**Results for point defects in crystals that contain aluminium: outward shift of the neighbours and defect formation energy**

The table below covers 10 point defects in crystals that contain aluminium. Its columns give the outward shift of the neighbours and defect formation energy. None of these values was measured. They come from MACE-MPA-0 calculations in MACE 0.3.16.

| crystal | crystal structure | defect | mean outward shift of neighbours (Å) | defect formation energy (eV) |
|---|---|---|---|---|
| ScAl2GaO6 | R3 | Al vacancy (site 1 of 2), cell of 39 atoms | 0.18 | 10.8 |
| Y3Sc2AlN6 | P3m1 | Sc vacancy (site 2 of 2), cell of 35 atoms | 0.19 | 8.3 |
| GaAlN2 | P3m1 | Ga vacancy (site 1 of 2), cell of 31 atoms | 0.16 | 6.7 |
| Al3InO6 | R3 | In-on-Al antisite (site 2 of 3), cell of 40 atoms | 0.16 | 4.4 |
| TaAlCu | Amm2 | Ta vacancy (next to 5 Al, 7 Cu and 4 Ta), cell of 35 atoms | 0.02 | 2.8 |
| AlGaIn2As4 | R3m | Ga-on-As antisite (next to 1 Al and 3 In), cell of 32 atoms | -0.01 | 1.4 |
| Al3CoCu2 | P4/mmm | Al vacancy (next to 6 Al and 8 Cu), cell of 23 atoms | -0.07 | 0.9 |
| Al5Cu | P-3m1 | Al vacancy (site 2 of 3), cell of 23 atoms | -0.03 | 0.7 |
| Na3AlGeSe | Ima2 | Al vacancy, cell of 23 atoms | -0.11 | 0.6 |
| AlGa2InP4 | P-4m2 | Al-on-In antisite, cell of 32 atoms | -0.14 | -0.8 |

- Compare the outward shift of the neighbours with the defect formation energy. On the whole, a larger outward shift of the neighbours comes with a higher defect formation energy.
- The tendency does not always hold. For the Sc vacancy in Y3Sc2AlN6 the outward shift of the neighbours is 0.19 Å, for the Al vacancy in ScAl2GaO6 it is 0.18 Å. The defect formation energy of the Sc vacancy in Y3Sc2AlN6 is 8.3 eV, which is lower than the 10.8 eV of the Al vacancy in ScAl2GaO6.
- The highest defect formation energy belongs to the Al vacancy in ScAl2GaO6 (10.8 eV). The lowest defect formation energy belongs to the Al-on-In antisite in AlGa2InP4 (-0.8 eV).

The defects are neutral. Their energies are for atoms exchanged with the pure elements.